### Elastic constant C12, maximum zone-centre phonon frequency without LO shift and lattice parameter a across crystals of the CsCl type

Below you'll find 11 crystals of the CsCl type with their elastic constant C12, maximum zone-centre phonon frequency without LO shift and lattice parameter a. These are calculated values. The method was PET-MAD-S 1.6, run in UPET.

| crystal | C12 (GPa) | max. phonon at Γ, no LO shift (cm⁻¹) | a (Å) |
|---|---|---|---|
| ZnCu | 113.3 | 209 | 2.9176 |
| ZnAg | 88.0 | 153 | 3.1458 |
| ZnAu | 97.7 | 132 | 3.1482 |
| MgPd | 84.7 | 240 | 3.1543 |
| NbMo | 91.4 | 205 | 3.2303 |
| CdAg | 74.2 | 128 | 3.3481 |
| LuHg | 64.5 | 83 | 3.6191 |
| YCd | 52.8 | 131 | 3.7376 |
| YIn | 52.5 | 125 | 3.7554 |
| CsBr | 5.5 | 70 | 4.3244 |
| CsI | 5.3 | 58 | 4.6001 |

Crystals with a larger lattice parameter a mostly have a lower maximum zone-centre phonon frequency without LO shift. It is a tendency, not a strict rule. Compare MgPd with ZnAg. MgPd has the larger lattice parameter a of the two, 3.1543 Å against 3.1458 Å. Its maximum zone-centre phonon frequency without LO shift is still higher, 240 cm⁻¹ against 153 cm⁻¹. In the series ZnCu 209 cm⁻¹, ZnAg 153 cm⁻¹, ZnAu 132 cm⁻¹, one element moves down its group. Each step lowers the maximum zone-centre phonon frequency without LO shift.